**Distance to the site's neighbours and change in volume per atom of point defects in crystals that contain germanium: calculated values**

We calculated the distance to the site's neighbours and change in volume per atom of 14 point defects in crystals that contain germanium using PBE as implemented in GPAW. The table below collects the values.

| crystal | crystal structure | defect | mean distance to neighbours (Å) | change in volume (%) |
|---|---|---|---|---|
| Si3Ge4Sn | Amm2 | 12.5% Bi, −2.4% biaxial strain in the (010) plane | 2.7027 | 4.1 |
| GeS | R3m | Bi-doped, −3% biaxial strain in the (0001) plane, cell of 32 atoms | 2.7924 | 2.7 |
| Si2GeSn | P-4m2 | Sb-doped, cell of 32 atoms | 2.7703 | 2.6 |
| Si5GeSnC5 | P3m1 | 20% B | 2.1301 | 1.9 |
| SiGe3 | P-3m1 | In-doped, cell of 32 atoms | 2.5853 | 1.9 |
| Nb3Ge | Pm-3n | 12.5% Bi | 2.9853 | 1.7 |
| Si2GeSnC2 | I-4m2 | Bi-doped, cell of 30 atoms | 2.3001 | 1.5 |
| Ge3N4 | P6_3/m | Al-doped, cell of 28 atoms | 1.8662 | 0.3 |
| ZnGeAs2 | I-42d | S-doped, cell of 32 atoms | 2.4851 | 0.2 |
| Si5Ge3 | P3m1 | As-doped, cell of 32 atoms | 2.4638 | 0.1 |
| MoGe2 | I4/mmm | W-doped, cell of 27 atoms | 2.7325 | 0.1 |
| MoSiGe | Pmn2_1 | 25% Al | 2.7502 | −0.1 |
| GeSn | P4/nmm | As-doped, cell of 32 atoms | 2.9937 | −1.6 |
| Ge5Sn3 | P3m1 | 20% P | 2.5068 | −1.8 |

At one end of the range was As-doped GeSn, with a distance to the site's neighbours of 2.9937 Å. At the other was Al-doped Ge3N4, with 1.8662 Å. The distances to the site's neighbours did not follow the changes in volume per atom in any evident way.